# Tabulated elastic constant C44, maximum zone-centre phonon frequency without LO shift, Poisson's ratio and shear modulus of crystals that contain indium

This table collects the elastic constant C44, maximum zone-centre phonon frequency without LO shift, Poisson's ratio and shear modulus of 11 crystals that contain indium. Each value was calculated in SevenNet 0.13.0 with SevenNet-l3i5.

| crystal | structure | C44 (GPa) | max. phonon at Γ, no LO shift (cm⁻¹) | Poisson's ratio | shear modulus (GPa) |
|---|---|---|---|---|---|
| InAg2AuPd | R3m | 26.76 | 183 | 0.41 | 18 |
| Zr6In2Ni | P-62m | 31.20 | 204 | 0.38 | 24 |
| AlInS3 | R32 | 22.13 | 347 | 0.35 | 28 |
| Sc2GaInO6 | P-6m2 | 75.18 | 677 | 0.34 | 61 |
| AlIn3O6 | R3 | 66.83 | 614 | 0.31 | 72 |
| LuGa2InO6 | P-3m1 | 94.55 | 641 | 0.31 | 73 |
| GaInN2 | P3m1 | 55.40 | 608 | 0.30 | 64 |
| InN | rock salt | 91.89 | 263 | 0.27 | 84 |
| Sc2InN3 | P-3m1 | 83.35 | 619 | 0.27 | 99 |
| Ba2NbInO6 | P4/mmm | 66.29 | 712 | 0.26 | 73 |
| NaInO | P4/mmm | 26.70 | 294 | 0.14 | 35 |

The highest shear modulus in the table belongs to Sc2InN3 (99 GPa), the lowest to InAg2AuPd (18 GPa). For most pairs of crystals, the one with the higher shear modulus also has the higher elastic constant C44. One counterexample is AlInS3, whose shear modulus of 28 GPa is higher than that of InAg2AuPd (18 GPa). Its elastic constant C44 of 22.13 GPa is nevertheless lower than the 26.76 GPa found for InAg2AuPd. Splitting the table by whether the crystals contain nitrogen gives a mean shear modulus of 82 GPa for those 3 and 48 GPa for the rest.